## Maximum atomic spin moment and gap between filled and empty levels calculated for point defects in crystals that contain silicon

What follows is a table of 8 point defects in crystals that contain silicon. The maximum atomic spin moment and gap between filled and empty levels given for each were calculated in GPAW 26.7.0 with r2SCAN.

\begin{tabular}{lrrrr}
\hline
crystal & crystal structure & defect & max. spin moment of an atom (μB) & gap between filled and empty levels (eV) \\
\hline
SiGe3Sn2N8 & Pm & Bi-doped, cell of 28 atoms & 0.118 & 0.000 \\
Si & Cmcm & Si vacancy (site 2 of 3), cell of 35 atoms & 0.200 & 0.000 \\
Si3Ge3N8 & R3 & C-doped, cell of 28 atoms & 0.246 & 1.612 \\
TiSiC2 & P3m1 & Sb-doped, cell of 32 atoms & 0.089 & 0.000 \\
HfSi2SnO8 & I-4m2 & 12.5\% In & 0.071 & 0.000 \\
SiGe2Sn3N8 & Pm & 12.5\% C & 0.266 & 0.622 \\
SiO2 & P3\_221 & 16.7\% Sb & 0.209 & 0.895 \\
SiN2 & Pa-3 & Sb-doped, cell of 24 atoms & 0.209 & 0.217 \\
\hline
\end{tabular}

Crystals with a larger maximum atomic spin moment tend to have a larger gap between filled and empty levels as well, though the rule is not without exceptions. One departure from the rule is found in SiGe2Sn3N8 with 12.5% C, whose maximum atomic spin moment of 0.266 μB is larger than the 0.246 μB of C-doped Si3Ge3N8, while its gap between filled and empty levels of 0.622 eV is smaller than the 1.612 eV of C-doped Si3Ge3N8.